# The volume per atom and formation energy of crystals of space group I-4m2 from calculation

The calculations used PET-MAD-S 1.6 as implemented in UPET. They were carried out for 10 crystals of space group I-4m2. The table gives the resulting volume per atom and formation energy. The mean atomic mass depends only on the formula. It is not an output of the calculations.

```
crystal	mean atomic mass (u)	volume per atom (Å³)	formation energy (eV/atom)
InGeBiSe4	102	26.558	-0.3115
Ga5As2P3	59	21.233	-0.4814
Ga2InN3	49	12.678	-0.4431
GaGeBiTe4	123	30.416	-0.0354
AlIn2SbN2	68	18.299	-0.3436
InSi	71	21.105	0.4445
MgScSe2I	71	29.568	-1.4323
Ga2InAs3	80	24.639	-0.4051
Ga2InP3	58	21.961	-0.4500
MgPb4Te3Se2	139	39.769	-0.5067
```

Sorted by volume per atom, the table starts with Ga2InN3 at 12.678 Å³. It ends with MgPb4Te3Se2 at 39.769 Å³. Where the volume per atom is larger, the mean atomic mass is mostly higher too. An exception appears with Ga2InP3 and AlIn2SbN2. With 21.961 Å³, Ga2InP3 has the larger volume per atom, while AlIn2SbN2 has 18.299 Å³. The mean atomic mass of Ga2InP3, 58 u, is lower than the 68 u of AlIn2SbN2. The mean volume per atom is 31.965 Å³ for the 3 crystals that contain selenium. For the rest it is 21.476 Å³.